# Formation energy, mean nearest-neighbour distance and density of states near the Fermi level, calculated for crystals of space group P-6m2

For 16 crystals of space group P-6m2, formation energy, mean nearest-neighbour distance and density of states near the Fermi level were calculated with TPSS in VASP, and the table gives the results. Unlike the other columns, mean atomic mass is taken from the formula, not calculated.

| crystal | mean atomic mass (u) | formation energy (eV/atom) | mean nearest-neighbour distance (Å) | DOS within 0.2 eV of the Fermi level (states/eV per atom) |
|---|---|---|---|---|
| TaWCN | 97.7 | -0.556 | 2.203 | 0.176 |
| ZrHfN2 | 74.4 | -1.822 | 2.275 | 0.268 |
| ZrTiN2 | 41.8 | -1.714 | 2.197 | 0.289 |
| TiNbAlC | 44.9 | -0.697 | 2.319 | 0.338 |
| BaCdPt | 148.3 | -0.493 | 2.998 | 0.356 |
| ZrVN2 | 42.5 | -1.296 | 2.149 | 0.502 |
| TaNbCN | 75.0 | -0.769 | 2.232 | 0.521 |
| TiTaCN | 63.7 | -0.819 | 2.203 | 0.636 |
| BaPtSb | 151.4 | -0.920 | 2.964 | 0.655 |
| ZrRuN2 | 55.1 | -0.224 | 2.226 | 0.688 |
| BaPtSn | 150.4 | -0.730 | 2.982 | 0.812 |
| BaPtGe | 135.0 | -0.743 | 2.838 | 0.862 |
| NiRu5 | 94.0 | 0.053 | 2.593 | 0.966 |
| NiMo5 | 89.7 | 0.362 | 2.678 | 1.132 |
| NiIr5 | 170.0 | 0.088 | 2.646 | 1.310 |
| NiRh5 | 95.5 | 0.071 | 2.613 | 1.816 |

As a rule, though not in every case, the crystals with a higher formation energy also have a higher density of states near the Fermi level. TaWCN and BaPtSb go against this tendency. The formation energy of TaWCN is -0.556 eV/atom and that of BaPtSb is -0.920 eV/atom, but the density of states near the Fermi level of TaWCN, 0.176 states/eV per atom, is lower than that of BaPtSb, 0.655 states/eV per atom. The 4 crystals that contain nickel have a mean density of states near the Fermi level of 1.306 states/eV per atom, the others one of 0.509 states/eV per atom. The highest density of states near the Fermi level is that of NiRh5, at 1.816 states/eV per atom, and the lowest is that of TaWCN, at 0.176 states/eV per atom.